# Calculated density of states near the Fermi level, density and mean nearest-neighbour distance of crystals of space group Pm

For 18 crystals of space group Pm, the density of states near the Fermi level, density and mean nearest-neighbour distance were calculated with PBEsol in SIESTA, and the results are collected in the following table.

| crystal | DOS within 0.2 eV of the Fermi level (states/eV per atom) | density (g/cm³) | mean nearest-neighbour distance (Å) |
|---|---|---|---|
| Si5C3 | 0.153 | 2.92 | 1.836 |
| TaNbS5 | 0.569 | 4.29 | 2.372 |
| ZrTi3Si3Ge | 0.372 | 5.21 | 2.517 |
| Ti2V2Si3Ge | 0.687 | 5.22 | 2.453 |
| Ga2B2Sb3As | 0.117 | 5.60 | 2.354 |
| HfTi3Si4 | 0.288 | 5.94 | 2.497 |
| TiNi3Si3Ge | 0.542 | 6.05 | 2.365 |
| HfTi2NiSi4 | 0.585 | 6.24 | 2.428 |
| ZrHfTi2Si4 | 0.280 | 6.24 | 2.526 |
| CdCoSb2S2 | 0.276 | 6.45 | 2.413 |
| CoNi2PdSi4 | 0.266 | 6.58 | 2.293 |
| Zr3HfSi4 | 0.244 | 6.81 | 2.588 |
| VNi2PtSi4 | 0.512 | 7.24 | 2.317 |
| Ni3PtSi4 | 0.267 | 7.96 | 2.302 |
| TaNi3Si3Ge | 0.416 | 8.05 | 2.363 |
| Ni3Ag3Sn2 | 0.488 | 9.12 | 2.505 |
| Pd2Pt2Si3Ge | 0.243 | 10.41 | 2.447 |
| PdPtSiGe | 0.283 | 10.76 | 2.456 |

Of all entries, the density of states near the Fermi level of Ti2V2Si3Ge is the highest, with 0.687 states/eV per atom. The density of states near the Fermi level of Ga2B2Sb3As is the lowest, with 0.117 states/eV per atom. Within this set of crystals, the mean nearest-neighbour distance shows no evident dependence on the density of states near the Fermi level. The calculations do not establish that every one of these crystals can be made, and a number of them exist only on paper.